**Calculated band gap and maximum atomic spin moment of crystals that contain oxygen**

I ran HSE06 calculations in VASP for 10 crystals that contain oxygen, and the table below gives the band gap and maximum atomic spin moment that came out of them. Before these calculations, the structures were relaxed with PBE. I included the mean atomic mass, though it comes from the formula alone and not from the calculations.

```
crystal,structure,band gap (eV),max. spin moment of an atom (μB),mean atomic mass (u)
BaSrTbTaO6,F-43m,3.773,5.87,66.1
Ba4Nb2AlFeO12,Amm2,2.085,4.20,50.5
CrGaO3,R3c,4.244,2.93,33.9
VCrO4,Cmcm,3.109,2.88,27.8
CoO,rock salt,0.000,2.71,37.5
MoO2,P4_2/mnm,0.000,1.96,42.6
MoO2,fluorite,2.618,1.92,42.6
Sr2RuSnO6,P4/mmm,0.000,1.49,49.1
BaRuO3,cubic perovskite,0.000,1.35,57.3
Sr2NbRuO6,P4/mmm,0.000,0.83,46.5
```

BaSrTbTaO6 comes out with the largest maximum atomic spin moment in the table (5.87 μB), and Sr2NbRuO6 with the smallest maximum atomic spin moment (0.83 μB). The maximum atomic spin moment follows the band gap fairly well, in the sense that crystals whose band gap is larger mostly have a larger maximum atomic spin moment too. VCrO4 and Ba4Nb2AlFeO12 go against the trend. With a band gap of 3.109 eV, VCrO4 lies above Ba4Nb2AlFeO12 at 2.085 eV, while its maximum atomic spin moment is smaller, at 2.88 μB against 4.20 μB. The 3 crystals that contain ruthenium have a mean maximum atomic spin moment of 1.22 μB, while the others average 3.21 μB.